Calculated minimum direct gaps for crystals that contain chlorine

For 8 crystals that contain chlorine, minimum direct gaps were computed at the G0W0@r2SCAN level with VASP, as listed below. Geometry relaxation was done separately, with PBEsol. The mean atomic mass is derived from the composition alone, not from the calculations.

```
crystal,structure,mean atomic mass (u),minimum direct gap (eV)
Na2ScH4ClO4,P4/nmm,16,7.2
Na2BH4ClO4,P4/nmm,13,8.0
Na2GaH4ClO4,P4/nmm,18,7.3
Na2InH4ClO4,P4/nmm,22,6.3
TlCl,rock salt,120,3.7
Cs2PtCl6,Fm-3m,75,4.6
PbCl2,Pnma,93,5.5
Na2AlH4ClO4,P4/nmm,15,7.8
```

The minimum direct gap is largest for Na2BH4ClO4 at 8.0 eV and smallest for TlCl at 3.7 eV. A higher mean atomic mass tends to go with a smaller minimum direct gap in this set. Counterexample: Na2GaH4ClO4, mean atomic mass 18 u, minimum direct gap 7.3 eV, against Na2ScH4ClO4, mean atomic mass 16 u, minimum direct gap 7.2 eV. The mean atomic mass is higher for Na2GaH4ClO4, the minimum direct gap larger. Down one group, with only one element changed, the minimum direct gap falls at each step: Na2BH4ClO4 8.0 eV, Na2AlH4ClO4 7.8 eV, Na2GaH4ClO4 7.3 eV, Na2InH4ClO4 6.3 eV.